**Notes on films with (010) faces: work function and density of states near the Fermi level**

Below are 11 films with (010) faces. For each, the work function and density of states near the Fermi level were calculated with RPBE, using SIESTA 5.4.2.

```
crystal           crystal structure                     film  work function (eV)  DOS within 0.2 eV of the Fermi level (states/eV per atom)
NiPdSi2(010)                      –  11 Å, Si at the surface                4.49                                                       0.40
Ni2Pd2Si3Sn(010)                  –  11 Å, Sn at the surface                4.09                                                       0.43
NiCu4Ag(010)                     Cm                    7.4 Å                4.11                                                       0.44
Ni2Pd2Si3Ge(010)                  –  11 Å, Ge at the surface                4.42                                                       0.48
CuAuSn8(010)                   C222                   17.7 Å                3.73                                                       0.54
HfWO4(010)                     Cmmm                   10.5 Å                3.18                                                       0.72
PtOsO4(010)                    Cmmm                   12.9 Å                6.04                                                       0.75
TiAlRe2(010)                      –   9 Å, Al at the surface                4.31                                                       0.79
TiNbRe2(010)                      –   9 Å, Nb at the surface                4.26                                                       0.81
HfTiRe2(010)                      –   9 Å, Hf at the surface                3.77                                                       1.09
TiRe(010)                         –   9 Å, Ti at the surface                4.11                                                       1.23
```

At the top of the range lies TiRe(010), with a density of states near the Fermi level of 1.23 states/eV per atom. At the bottom lies NiPdSi2(010), with 0.40 states/eV per atom. Here the work function does not follow the density of states near the Fermi level in any clear way.